**Crystals that contain tellurium: bulk modulus and Poisson's ratio**

The numbers below are calculated, not measured: bulk modulus and Poisson's ratio for 17 crystals that contain tellurium, obtained with PET-OMat-S in UPET 0.3.1. Keep in mind that the mean atomic mass comes from the formula, not from the calculations.

```
crystal,structure,mean atomic mass (u),bulk modulus (GPa),Poisson's ratio
Al4TeS3,Pm-3m,41.46,68.90,0.3234
WTeO6,P2_1,50.93,123.23,0.1682
Zn5TeSeS3,R3m,62.97,57.99,0.2947
Al3CuAs2Te2,P-4m2,68.69,58.41,0.2756
Ba2HgTeO6,Fm-3m,69.88,102.72,0.3561
FeTeS,Pmn2_1,71.83,109.28,0.2159
Mg3Ag2Te4,P-43m,88.78,37.92,0.4084
CuSnTeSe,R3m,97.21,58.26,0.3594
NaSbTe2,P4/mmm,99.99,40.30,0.3742
Ru2Sb2TeS,P2_1,100.89,117.39,0.2393
Cd2TeSe,P-4m2,107.85,39.56,0.3399
Cd2HgTeSeS,C2,110.67,41.69,0.3438
Cd2SnTe2Se,P-3m1,112.95,46.20,0.3057
Cd3HgTe2Se2,P3m1,118.87,38.04,0.3362
Ba2ZrTe4,I4/mmm,125.18,35.64,0.3412
SnPb3Te4,Cmmm,156.34,37.49,0.2877
Hg7Te5Se2,R3m,157.15,34.00,0.3166
```

The highest bulk modulus in the table belongs to WTeO6 (123.23 GPa). The lowest belongs to Hg7Te5Se2 (34.00 GPa). Looking down the columns, crystals with a higher bulk modulus usually show a lower mean atomic mass. For Ru2Sb2TeS and Zn5TeSeS3, the bulk modulus is 117.39 GPa and 57.99 GPa, and the mean atomic mass is 100.89 u and 62.97 u. Here the crystal with the higher bulk modulus has the higher mean atomic mass, against the tendency. Another exception: Cd2SnTe2Se has a higher bulk modulus than Mg3Ag2Te4 (46.20 GPa against 37.92 GPa), but its mean atomic mass is higher, 112.95 u compared with 88.78 u.